## Overview of crystals of space group R-3m with calculated elastic constant C44 and Debye temperature

We calculate the elastic constant C44 and Debye temperature of 9 crystals of space group R-3m with MACE-MPA-0, using MACE 0.3.16, and collect the values in the table below. Unlike the other columns, the mean atomic mass requires no calculation beyond the formula.

| crystal | mean atomic mass (u) | C44 (GPa) | elastic Debye temperature (K) |
|---|---|---|---|
| Y2AlGa2N5 | 41 | 73.08 | 483.81 |
| GaInN2 | 53 | 93.12 | 506.72 |
| Fe2Ni3 | 58 | 69.68 | 445.33 |
| MgZnSe2 | 62 | 29.46 | 302.24 |
| Zn2PdPtO4 | 62 | 30.44 | 326.82 |
| Hf2Ti2C3N | 63 | 185.45 | 654.93 |
| Co3Pd | 71 | 85.01 | 453.63 |
| NiCu2Pt | 95 | 53.61 | 328.69 |
| In4CoAu | 119 | 27.42 | 210.27 |

A higher Debye temperature tends to go with a higher elastic constant C44 in this table. Counter to this tendency, the elastic constant C44 of Y2AlGa2N5 (73.08 GPa) is lower than that of Co3Pd (85.01 GPa), even though the Debye temperature of Y2AlGa2N5 is higher (483.81 K vs 453.63 K).